**Crystals that contain oxygen: mean nearest-neighbour distance, density, minimum direct gap and formation energy**

The table below lists the mean nearest-neighbour distance, density, minimum direct gap and formation energy of 10 crystals that contain oxygen, all calculated with TPSS in VASP 6.6.1.

| crystal | structure | mean nearest-neighbour distance (Å) | density (g/cm³) | minimum direct gap (eV) | formation energy (eV/atom) |
|---|---|---|---|---|---|
| WO3 | P4/nmm | 1.8451 | 6.8 | 0.5 | -2.068 |
| ScAlO3 | R3m | 1.8756 | 3.9 | 3.2 | -3.088 |
| Mg4Ta2O9 | P-3c1 | 1.9771 | 6.1 | 4.3 | -2.885 |
| Sc3InO6 | Cm | 2.0610 | 4.6 | 3.7 | -3.046 |
| CaTi2PbO6 | I-42m | 2.0812 | 6.2 | 1.9 | -2.779 |
| ZrHfO4 | P-4m2 | 2.0814 | 8.3 | 4.4 | -3.532 |
| Mg2HfTiO6 | Fm-3m | 2.1061 | 5.0 | 1.2 | -2.614 |
| Sr3Ti2SnO9 | P4/mmm | 2.1339 | 5.4 | 2.4 | -2.901 |
| SrZrO3 | R-3c | 2.1895 | 5.3 | 3.9 | -3.370 |
| LuYO3 | cubic perovskite | 2.2396 | 7.3 | 1.0 | -2.897 |

The minimum direct gap ranges from 0.5 eV for WO3 up to 4.4 eV for ZrHfO4. In general, the formation energy goes down as the minimum direct gap goes up, although not in every case. One case that goes against this is Mg4Ta2O9 compared with ScAlO3. With a minimum direct gap of 4.3 eV against 3.2 eV, Mg4Ta2O9 has the larger minimum direct gap, but its formation energy of -2.885 eV/atom is higher than the -3.088 eV/atom of ScAlO3.